Using VASP with HSE06, the minimum direct gaps were calculated for 11 crystals that contain chlorine, and the table below presents them side by side. It should be kept in mind that the geometries come from a prior relaxation with PBE. The mean atomic mass given in the table is not a result of the calculations but follows directly from the chemical formula.

| crystal | structure | minimum direct gap (eV) | mean atomic mass (u) |
|---|---|---|---|
| Cs4TaBiCl12 | P-3m1 | 2.33 | 74.83 |
| Cs2Pb2I3Cl3 | P-4m2 | 2.60 | 116.73 |
| Cs2Pb2Br3Cl3 | P-4m2 | 2.74 | 102.63 |
| PbBiClO2 | Cmcm | 3.11 | 96.73 |
| K2PtCl6 | Fm-3m | 3.24 | 54.00 |
| Ag4Br3Cl | Pm-3m | 3.86 | 88.33 |
| K2YAuCl6 | Fm-3m | 4.06 | 57.68 |
| CsAgCl2 | Cmcm | 4.11 | 77.92 |
| K2HCl | R-3m | 5.23 | 28.66 |
| K2BrCl | R-3m | 5.69 | 48.39 |
| KCl | rock salt | 6.42 | 37.27 |

Of all the crystals in the table, KCl has the largest minimum direct gap, at 6.42 eV, whereas Cs4TaBiCl12 has the smallest minimum direct gap, at 2.33 eV. The table suggests that the mean atomic mass runs against the minimum direct gap, so that a larger minimum direct gap generally goes along with a lower mean atomic mass. A counterexample is provided by PbBiClO2, whose minimum direct gap of 3.11 eV is larger than the 2.33 eV of Cs4TaBiCl12, while its mean atomic mass (96.73 u) is nevertheless higher than the 74.83 u of Cs4TaBiCl12. Likewise, CsAgCl2 has a larger minimum direct gap than K2PtCl6, at 4.11 eV compared with 3.24 eV, and yet the mean atomic mass of CsAgCl2 (77.92 u) is higher than that of K2PtCl6 (54.00 u). Grouping the table in two, the 5 crystals that contain potassium reach a mean minimum direct gap of 4.93 eV, and the other crystals one of 3.12 eV.